The following table covers 19 crystals of two elements. It shows their calculated bulk modulus and elastic constant C33, obtained with r2SCAN in GPAW. Keep in mind that the mean atomic mass is fixed by the formula. It is not an outcome of the calculations.

\begin{tabular}{lrrrr}
\hline
crystal & structure & bulk modulus (GPa) & mean atomic mass (u) & C33 (GPa) \\
\hline
SnS2 & I-42d & 14.8 & 60.9 & 31 \\
CdSe & wurtzite & 52.0 & 95.7 & 83 \\
HgS & wurtzite & 57.7 & 116.3 & 89 \\
CdS & wurtzite & 61.3 & 72.2 & 94 \\
TaTe4 & P4/mcc & 38.5 & 138.3 & 101 \\
MgAl & P4/mmm & 60.1 & 25.6 & 107 \\
GeSn & wurtzite & 55.2 & 95.7 & 124 \\
TaSe4 & P4/mcc & 56.7 & 99.4 & 146 \\
AlP & wurtzite & 90.3 & 29.0 & 186 \\
SiGe & P-6m2 & 84.7 & 50.4 & 202 \\
Si3Ge & P3m1 & 90.7 & 39.2 & 215 \\
NbP & I4\_1md & 195.6 & 61.9 & 278 \\
TaP & I4\_1md & 212.1 & 106.0 & 308 \\
YB2 & P6/mmm & 167.6 & 36.8 & 358 \\
ScB2 & P6/mmm & 193.0 & 22.2 & 391 \\
NbSi2 & I4/mmm & 179.1 & 49.7 & 413 \\
SiC & P3m1 & 214.2 & 20.0 & 555 \\
WSi2 & I4/mmm & 230.8 & 80.0 & 573 \\
MoB2 & P6\_3/mmc & 289.4 & 39.2 & 876 \\
\hline
\end{tabular}

On the whole, a higher bulk modulus goes with a higher elastic constant C33 in this table. A few crystals may not follow this. CdS and GeSn go against this tendency. CdS has the higher bulk modulus of the two (61.3 GPa and 55.2 GPa), but its elastic constant C33 of 94 GPa is lower than that of GeSn, which is 124 GPa. A further exception comes from TaP and NbSi2. Here TaP has a higher bulk modulus of 212.1 GPa, while NbSi2 has 179.1 GPa. Even so, the elastic constant C33 of TaP is lower: 308 GPa against 413 GPa. The bulk modulus is highest for MoB2 (289.4 GPa) and lowest for SnS2 (14.8 GPa).